**Minimum direct gaps computed for a set of crystals with the rock-salt structure**

The values of minimum direct gaps shown here for 10 crystals with the rock-salt structure were obtained from calculations with HSE06, run in PySCF 2.15.1. The calculations start from structures that had previously been relaxed with PBE. The mean atomic mass in the table comes from the formula of each crystal rather than from the calculations.

| crystal | mean atomic mass (u) | minimum direct gap (eV) |
|---|---|---|
| SnTe | 123 | 0.35 |
| PbSe | 143 | 0.73 |
| CdS | 72 | 2.42 |
| TlI | 166 | 2.65 |
| TlBr | 142 | 2.87 |
| CaSe | 60 | 4.08 |
| RbI | 106 | 4.62 |
| RbBr | 83 | 5.33 |
| RbCl | 60 | 6.06 |
| RbF | 52 | 7.41 |

As a rule, though not without exceptions, the mean atomic mass is lower for crystals whose minimum direct gap is larger. The comparison of TlI with SnTe runs against the tendency: the minimum direct gap of TlI is larger (2.65 eV against 0.35 eV), whereas its mean atomic mass is higher (166 u against 123 u).